**Films that contain hafnium: ionisation energy and minimum direct gap**

Table contents: ionisation energy and minimum direct gap of 10 films that contain hafnium, from PBE calculations performed with SIESTA. Input structures were relaxed with PBEsol in a separate step.

| crystal | crystal structure | film | ionisation energy (eV) | minimum direct gap (eV) |
|---|---|---|---|---|
| HfSiO4(110) | I4_1/amd | 4.6 Å | 7.8 | 4.04 |
| HfSiC2(11-20) | P3m1 | 8.2 Å | 3.4 | 0.62 |
| Li2HfF6(10-10) | P-31m | 12.9 Å | 8.6 | 7.63 |
| BaHfTe3(100) | Pnma | 12.0 Å | 4.9 | 0.62 |
| HfTiO4(001) | P2_1 | 5.1 Å | 4.6 | 2.94 |
| BaSrHf2O6(100) | I-42m | 8.7 Å | 5.5 | 3.77 |
| SrHfO3(100) | I4/mcm | 5.7 Å | 4.9 | 4.15 |
| HfGeO4(010) | P2_1/m | 3.9 Å | 7.4 | 4.67 |
| HfO2(010) | P2_1/c | 10.3 Å | 3.4 | 2.17 |
| HfSnO4(100) | Cmmm | 10.2 Å | 7.2 | 1.15 |

Crystals with a higher ionisation energy tend to have a larger minimum direct gap. BaHfTe3(100) deviates from this trend: its ionisation energy (4.9 eV) exceeds that of HfO2(010) (3.4 eV), yet its minimum direct gap (0.62 eV) is smaller than that of HfO2(010) (2.17 eV).